**The volume per atom and minimum optical phonon frequency of crystals that contain tantalum**

The values in the table come from PET-OMat-S calculations in UPET and give the volume per atom and minimum optical phonon frequency of 13 crystals that contain tantalum.

| crystal | volume per atom (Å³) | min. optical phonon at Γ (cm⁻¹) |
|---|---|---|
| Zr2TaVSi4 (Pmm2) | 16.696 | -49.0 |
| TiTaW5Mo (R3m) | 16.281 | 114.5 |
| TaRuW (P3m1) | 16.254 | -30.5 |
| TaRu (P4/mmm) | 15.992 | 142.7 |
| TaNbPt6 (P4/mmm) | 15.981 | 75.5 |
| Ti2TaRu3Ge3 (Amm2) | 15.336 | -32.1 |
| Ta2VO6 (P-42_1m) | 12.100 | 75.0 |
| TaFeO4 (P2_1/c) | 11.521 | 65.9 |
| TaIr2RuO8 (Cmm2) | 11.245 | 112.7 |
| TaV5Si2C4 (P-3m1) | 11.041 | 76.3 |
| Li4TaRh3O8 (R-3m) | 10.029 | -157.8 |
| TaWB4 (P-6m2) | 9.526 | 87.7 |
| TaMoB4 (P-6m2) | 9.513 | 102.2 |

The table shows no clear relation between the volume per atom and the minimum optical phonon frequency. Zr2TaVSi4 has the largest volume per atom in the table, 16.696 Å³, and TaMoB4 has the smallest, 9.513 Å³.

A negative value in this table stands for an imaginary frequency, and it indicates that the structure does not remain stable in this form.